### Data brief: minimum direct gaps of crystals that contain germanium

The table lists the minimum direct gaps of 12 crystals that contain germanium, calculated with HSE06@PBE in GPAW 26.7.0. Before these calculations, the structures were relaxed with PBEsol. Mean atomic masses were taken from the chemical formulas, not from the calculations.

<table>
<tr><th>crystal</th><th>structure</th><th>minimum direct gap (eV)</th><th>mean atomic mass (u)</th></tr>
<tr><td>Ge2BiSbTe5</td><td>Cm</td><td>0.37</td><td>123.8</td></tr>
<tr><td>Rb2Ge2I3Br3</td><td>Cm</td><td>0.79</td><td>93.7</td></tr>
<tr><td>SiGe</td><td>Ama2</td><td>1.02</td><td>50.4</td></tr>
<tr><td>GeSn2N4</td><td>P2_1/m</td><td>1.82</td><td>52.3</td></tr>
<tr><td>Ag2GeO2</td><td>C2/c</td><td>2.25</td><td>64.1</td></tr>
<tr><td>GeTeO4</td><td>Cmmm</td><td>2.58</td><td>44.0</td></tr>
<tr><td>GeSn3O8</td><td>I-42m</td><td>2.74</td><td>46.4</td></tr>
<tr><td>Ge2SiN4</td><td>spinel</td><td>2.92</td><td>32.8</td></tr>
<tr><td>Ge3SnC4</td><td>P3m1</td><td>3.16</td><td>48.1</td></tr>
<tr><td>Si2GeN4</td><td>R3m</td><td>3.95</td><td>26.4</td></tr>
<tr><td>Ga4GeO8</td><td>C2/m</td><td>4.10</td><td>36.9</td></tr>
<tr><td>Ge2SnO6</td><td>C222</td><td>4.37</td><td>40.0</td></tr>
</table>

The mean atomic mass mostly fell as the minimum direct gap rose across the table. An exception appeared between Ag2GeO2 and SiGe. The minimum direct gap was 2.25 eV for Ag2GeO2 and 1.02 eV for SiGe, but the mean atomic mass was 64.1 u and 50.4 u, so the mean atomic mass of Ag2GeO2 was higher. Averaged over the 5 crystals that contain oxygen, the minimum direct gap was 3.21 eV, against 2.00 eV for the rest. The minimum direct gap was largest for Ge2SnO6, with 4.37 eV, and smallest for Ge2BiSbTe5, with 0.37 eV.